All values in the table are calculated results: the elastic constant C44, minimum optical phonon frequency, longitudinal speed of sound and Young's modulus of 13 crystals that contain cobalt, obtained with MACE-MPA-0 in MACE 0.3.16.

| crystal | C44 (GPa) | min. optical phonon at Γ (cm⁻¹) | longitudinal speed of sound (km/s) | Young's modulus (GPa) |
|---|---|---|---|---|
| CoNiB2 (P4/mmm) | 133.0 | 139 | 8.47 | 355.7 |
| Al3Co (P-3m1) | 37.7 | 100 | 6.07 | 105.8 |
| MnCo2Ni2CuPt2 (P4/mmm) | 112.5 | 55 | 4.95 | 219.7 |
| KAl9Co2 (P6/mmm) | 56.9 | 97 | 6.50 | 110.4 |
| CoNiPtSi6 (P3m1) | 35.7 | 44 | 5.85 | 107.1 |
| Co3Ir2Ru (P3m1) | 99.6 | 71 | 5.66 | 343.0 |
| Co2PtRh (P3m1) | 61.8 | 36 | 5.13 | 235.1 |
| MnCo5Pd2 (I4/mmm) | 113.6 | -30 | 5.44 | 217.0 |
| Nb3Co2Cu (P4/mmm) | 69.4 | 71 | 5.05 | 123.4 |
| Fe2Co2N (P4/mmm) | 91.8 | 94 | 6.63 | 249.9 |
| CoNi4Si10 (R-3m) | 50.3 | 58 | 7.21 | 151.1 |
| KGa9Co2 (P6/mmm) | 34.3 | 27 | 4.03 | 75.9 |
| Al2Co (CdI2 type) | 43.6 | 157 | 6.17 | 125.9 |

The highest minimum optical phonon frequency we found belongs to Al2Co, at 157 cm⁻¹. The lowest belongs to MnCo5Pd2, at -30 cm⁻¹. Most of the time, the crystals whose longitudinal speed of sound is higher are also the ones whose minimum optical phonon frequency is higher.

CoNi4Si10 and Al3Co depart from this pattern. The longitudinal speed of sound is higher for CoNi4Si10 (7.21 km/s) than for Al3Co (6.07 km/s), yet the minimum optical phonon frequency of CoNi4Si10, at 58 cm⁻¹, is lower than the 100 cm⁻¹ found for Al3Co. For the 3 crystals in the table that contain aluminium, the mean minimum optical phonon frequency comes to 118 cm⁻¹. For all the others it is 56 cm⁻¹. The phonon table uses negative numbers for imaginary frequencies. Where one of these shows up, the structure is not stable in this form.